Crystals that contain hafnium: formation energy, longitudinal speed of sound and transverse speed of sound

The table below lists the formation energy, longitudinal speed of sound and transverse speed of sound of 7 crystals that contain hafnium, all calculated with optB88-vdW in CP2K.

```
crystal,formation energy (eV/atom),longitudinal speed of sound (km/s),transverse speed of sound (km/s)
HfTiC2 (P4/mmm),-1.04,7.3,4.451
HfVN2 (P-6m2),-1.49,6.7,3.725
HfTaC2 (P4/mmm),-1.01,6.4,3.935
HfN (rock salt),-2.10,5.9,3.349
HfGeN2 (R-3m),-0.87,5.7,3.354
HfSiGe (Fdd2),-0.35,5.1,3.074
HfRu (CsCl type),-0.86,4.9,2.663
```

As a rule of thumb, a higher longitudinal speed of sound goes with a lower formation energy in this table, with some exceptions. One exception: HfTiC2 has a higher longitudinal speed of sound than HfN (7.3 km/s against 5.9 km/s), while its formation energy is higher (-1.04 eV/atom against -2.10 eV/atom).